Using LDA in SIESTA 5.4.2, we calculated the formation energy and lattice parameter a of 13 crystals of space group P3m1 that contain carbon, and the results are listed below. For mean atomic mass, the formula is all that is needed, so this column is not a calculated property.

```
crystal,formation energy (eV/atom),a (Å),mean atomic mass (u)
HfTiSi4C6,-0.1145,3.16,34
SnPbCO,0.0285,3.64,88
SiGeSn3C3,0.4725,3.23,62
SiGe2Sn3C2,0.5444,3.40,69
Ge2SnC3,0.7021,3.33,50
HfPbSeC,0.0566,3.62,119
TaSbC2,0.7007,3.42,82
SiPbCO,-0.5050,3.18,66
ZrSiSnC,0.2650,3.19,63
VPbCO,-0.5294,3.21,72
SiSnPbC,0.3807,3.25,92
GePbCO,-0.0859,3.30,77
ZrNb5CN5,-1.6379,2.99,53
```

For lattice parameter a, the extremes are SnPbCO (3.64 Å), with the largest value, and ZrNb5CN5 (2.99 Å), with the smallest value. There is a general tendency for the mean atomic mass to be higher in crystals whose lattice parameter a is larger. Exceptions exist. Take Ge2SnC3: its lattice parameter a, 3.33 Å, is larger than that of SiPbCO, 3.18 Å. Yet its mean atomic mass, 50 u, is lower than that of SiPbCO, 66 u.